## Point defects in crystals that contain silver: maximum shift of a host atom, density of states near the Fermi level and defect formation energy

Calculations with LDA in the unnamed code gave the maximum shift of a host atom, density of states near the Fermi level and defect formation energy of 6 point defects in crystals that contain silver, which are collected in the table.

```
crystal    crystal structure                                                                                defect  max. shift of a host atom (Å)  DOS within 0.4 eV of the Fermi level (states/eV per atom)  defect formation energy (eV)
LiAg2                   P2/m                                                          Li vacancy, cell of 23 atoms                           0.06                                                        0.3                         1.397
Cu2AgSn               P2_1/m                                                          Ag vacancy, cell of 31 atoms                           0.21                                                        0.3                         0.408
Cu3Ag3Sn2               Pmm2  Ag vacancy (site 2 of 2), −0.75% biaxial strain in the (100) plane, cell of 31 atoms                           0.28                                                        0.3                         0.145
Ti2InAg                 P4mm                     In-on-Ti antisite (next to 2 Ag, 4 In and 8 Ti), cell of 32 atoms                           0.10                                                        0.9                         0.107
TiAg                  P4/nmm                                                      C interstitial, cell of 33 atoms                           0.22                                                        0.6                        -0.240
GaAgO2                  P3m1                                                   Ga-on-Ag antisite, cell of 36 atoms                           0.53                                                        0.1                        -3.104
```

In general, the maximum shift of a host atom is smaller where the defect formation energy is higher. Compared with the In-on-Ti antisite in Ti2InAg, the Ag vacancy in Cu2AgSn has a higher defect formation energy, 0.408 eV against 0.107 eV. Its maximum shift of a host atom, however, is larger: 0.21 Å against 0.10 Å. Of all entries, the Ga-on-Ag antisite in GaAgO2 has the largest maximum shift of a host atom (0.53 Å) and the Li vacancy in LiAg2 the smallest (0.06 Å). Energies are stated for neutral defects, where atoms are exchanged with the pure elements.